Crystals that contain gallium: bulk modulus and elastic constant C44

We calculated bulk modulus and elastic constant C44 for 19 crystals that contain gallium. The method was MACE-MPA-0. The program was MACE 0.3.16. The results are listed below. Unlike the other columns, the mean atomic mass needs no calculation. It is fixed by the formula.

| crystal | structure | bulk modulus (GPa) | C44 (GPa) | mean atomic mass (u) |
|---|---|---|---|---|
| GaIn6Sb7 | R3 | 42.0 | 16.1 | 115 |
| Nb6GaIn | Pm-3 | 115.8 | 54.0 | 93 |
| GaIn5As5P | P3m1 | 54.1 | 19.5 | 87 |
| GaIn4As4P | I-4m2 | 56.7 | 34.4 | 86 |
| GaIn2As2P | P3m1 | 58.1 | 21.9 | 80 |
| YSc3Ga3In2As9 | P31m | 72.3 | 24.8 | 74 |
| ScGa4Mo2 | I4/mmm | 141.2 | 42.9 | 74 |
| TaVBe2Ga2 | P-6m2 | 159.0 | 141.7 | 65 |
| Al2Ga6As7P | P3m1 | 72.2 | 27.7 | 64 |
| Ga8As4P3N | R3m | 73.6 | 32.9 | 60 |
| Mn3Ga2Co6Si | P-3m1 | 181.5 | 85.4 | 57 |
| YGaIn2N4 | I4/mmm | 159.7 | 105.6 | 56 |
| GaInN2 | P-4m2 | 121.1 | 78.9 | 53 |
| AlGa2AsP2 | I-4m2 | 82.1 | 54.4 | 51 |
| Sr3Ga2O6 | I4/mmm | 110.9 | 54.5 | 45 |
| AlGa2AsN2 | P3m1 | 96.1 | 40.0 | 45 |
| ScAlGaBiO6 | R3 | 139.5 | 61.3 | 45 |
| AlGa2BAs2N2 | P3m1 | 87.0 | 32.7 | 44 |
| ScGaN2 | P3m1 | 105.2 | 35.0 | 36 |

The bulk modulus ranges from 42.0 GPa for GaIn6Sb7 to 181.5 GPa for Mn3Ga2Co6Si. A higher elastic constant C44 tends to go with a higher bulk modulus. GaIn4As4P and YSc3Ga3In2As9 run against this tendency. The elastic constant C44 of GaIn4As4P is higher, at 34.4 GPa against 24.8 GPa. Yet its bulk modulus is lower, at 56.7 GPa against 72.3 GPa. The mean bulk modulus is 72.5 GPa for the 9 crystals that contain arsenic. For the remaining crystals it is 127.6 GPa.